Listed below are the mean nearest-neighbour distance and density of 11 crystals that contain germanium, as calculated using PET-OMAD-S and the UPET code. The mean atomic mass is not a calculated quantity but follows directly from the chemical formula.

```
crystal	mean nearest-neighbour distance (Å)	mean atomic mass (u)	density (g/cm³)
TiSi2GeN4O2 (P1)	1.7042	26.47	3.262
Mg7GeN6 (Ibam)	2.0125	23.34	3.286
Si2GeC (Pmn2_1)	2.0182	35.20	3.983
SiGePbC (P3m1)	2.2146	79.98	6.741
MgGeSe3 (R3c)	2.4880	66.77	4.962
Ti2Ge (Fd-3m)	2.5140	56.12	5.331
TiSiGe (C2/c)	2.5612	49.53	5.623
Ti2WSi3Ge3 (C2)	2.5746	64.64	7.466
Zr2Ti2SiGe (C2/m)	2.6376	63.15	5.955
LaAuGe (P6_3mc)	2.7801	136.17	9.809
Ge3Sn2Te4Se (Cm)	2.8205	104.47	6.305
```

The mean nearest-neighbour distance is largest for Ge3Sn2Te4Se (2.8205 Å) and smallest for TiSi2GeN4O2 (1.7042 Å). Crystals with a larger mean nearest-neighbour distance tend to have a higher density as well. One departure from the trend involves TiSiGe and SiGePbC: TiSiGe has the larger mean nearest-neighbour distance of the two (2.5612 Å versus 2.2146 Å) but the lower density (5.623 g/cm³ versus 6.741 g/cm³). Another departure concerns Ge3Sn2Te4Se, whose mean nearest-neighbour distance of 2.8205 Å exceeds the 2.5746 Å of Ti2WSi3Ge3, while its density of 6.305 g/cm³ is lower than the 7.466 g/cm³ obtained for Ti2WSi3Ge3. Although LaAuGe and Ge3Sn2Te4Se have nearly the same mean nearest-neighbour distance (2.7801 Å and 2.8205 Å), their density differs markedly (9.809 g/cm³ and 6.305 g/cm³).

Some of the crystals considered here exist only on paper, and calculations of this type cannot show whether all of them can be made.